Computed values: surface energy, density of states near the Fermi level, mean nearest-neighbour distance and work function of films with (010) faces that contain bismuth

The table covers 10 films with (010) faces that contain bismuth. Its columns give the surface energy, density of states near the Fermi level, mean nearest-neighbour distance and work function. Every value comes from a calculation with PBEsol in VASP.

```
crystal,crystal structure,film,surface energy (J/m²),DOS within 0.2 eV of the Fermi level (states/eV per atom),mean nearest-neighbour distance (Å),work function (eV)
PbBi(010),P2_1/m,4.5 Å,0.30,0.41,3.13,3.85
BiSbTe4(010),C2/m,6.9 Å,0.35,0.57,2.92,4.68
LiBi2(010),Cmcm,7.6 Å,0.48,0.47,3.01,4.10
Mg2Bi(010),Amm2,7.1 Å,0.52,0.48,3.05,3.94
Ba2Bi3(010),Immm,7.8 Å,0.55,1.02,3.29,3.89
InAgBi(010),Imm2,6.3 Å,0.58,0.52,2.99,3.98
GaNi2Bi(010),Pmc2_1,6.0 Å,0.68,0.64,2.42,3.94
PdBi2(010),C2/m,8.5 Å,0.77,0.51,2.76,4.26
GaNiIrBi(010),Pmn2_1,10.5 Å,1.52,0.66,2.49,4.39
Zr2GaBi(010),Amm2,5.9 Å,1.65,1.10,2.79,3.87
```

The density of states near the Fermi level ranges from 0.41 states/eV per atom for PbBi(010) to 1.10 states/eV per atom for Zr2GaBi(010). In most pairs of crystals, the one with the higher surface energy also has the higher density of states near the Fermi level. PdBi2(010) is an exception. Its surface energy is higher than that of Ba2Bi3(010), 0.77 J/m² against 0.55 J/m². Yet its density of states near the Fermi level is lower, 0.51 states/eV per atom against 1.02 states/eV per atom. Averaged over the 3 crystals that contain gallium, the density of states near the Fermi level is 0.80 states/eV per atom. Averaged over the others, it is 0.57 states/eV per atom.